Point defects in crystals that contain molybdenum and their calculated maximum gap near the Fermi level and change in volume per atom

Listed below are the maximum gap near the Fermi level and change in volume per atom of 8 point defects in crystals that contain molybdenum, as calculated using rev-vdW-DF2 and the VASP 6.6.1 code.

```
crystal    crystal structure                                                              defect  max. gap near the Fermi level (eV)  change in volume (%)
WMoO4                  P-6m2  Cr-doped, +2% biaxial strain in the (0001) plane, cell of 24 atoms                               0.261                  −0.8
MoTeSe                 P-6m2                   12.5% P, −2.4% biaxial strain in the (0001) plane                               0.271                  −1.8
WMoTe2Se2               P3m1                                                            8.33% Sb                               0.293                  −0.7
Mo4Se5S3                P3m1                                           W-doped, cell of 36 atoms                               0.308                   0.1
WMoTe2SeS               P3m1                                          Cl-doped, cell of 24 atoms                               0.368                  −1.3
MoSe2               P6_3/mmc                                          Re-doped, cell of 24 atoms                               0.686                  −1.1
W3MoSe4S4               Pmm2                                          Cl-doped, cell of 24 atoms                               0.728                  −1.6
WMoSe4                 P-6m2                                                            6.25% Sb                               0.789                   1.1
```

The change in volume per atom is largest for WMoSe4 with 6.25% Sb (1.1 %) and smallest for MoTeSe with 12.5% P (−1.8 %). A comparison of the maximum gap near the Fermi level with the change in volume per atom reveals no clear trend for the crystals listed. Averaged over the 3 crystals that contain tellurium, the change in volume per atom is −1.3 %, and over the others −0.5 %.